## Change in volume per atom, maximum gap near the Fermi level and distance to the site's neighbours in tellurium-doped crystals that contain oxygen

This table covers 9 tellurium-doped crystals that contain oxygen. For each, it gives the change in volume per atom, maximum gap near the Fermi level and distance to the site's neighbours. We calculated them with r2SCAN in the unnamed code.

```
crystal,crystal structure,defect,change in volume (%),max. gap near the Fermi level (eV),mean distance to neighbours (Å)
WO3,P4/ncc,"Te-doped, cell of 32 atoms",-1.4,1.373,1.8909
HfO2,P4_2/nmc,"Te-doped, cell of 48 atoms",0.8,3.807,2.1503
BiFeO3,R3c,"Te-doped, cell of 30 atoms",1.6,1.599,2.2597
ThSeO,P4/nmm,"Te-doped, cell of 24 atoms",2.0,1.133,3.3326
SnO2,P4_2/mnm,"Te-doped, cell of 24 atoms",2.5,1.185,2.1434
KClO3,P2_1/m,"Te-doped, cell of 40 atoms",2.5,4.487,1.8315
SrTiO3,I4/mcm,"Te-doped, cell of 40 atoms",3.0,1.093,2.1011
MgO2,Pa-3,"Te-doped, cell of 48 atoms",3.5,0.690,2.1646
ZnO,zinc blende,"Te-doped, cell of 32 atoms",5.8,0.761,2.4861
```

Of all crystals here, Te-doped KClO3 has the largest maximum gap near the Fermi level, with 4.487 eV. At the other end is Te-doped MgO2, with 0.690 eV. The maximum gap near the Fermi level and the change in volume per atom tend to move in opposite directions. A larger maximum gap near the Fermi level usually goes with a smaller change in volume per atom. Te-doped KClO3 and Te-doped WO3 go against this trend. Te-doped KClO3 has the larger maximum gap near the Fermi level of the two, 4.487 eV against 1.373 eV. Yet its change in volume per atom is larger: 2.5 % against -1.4 %.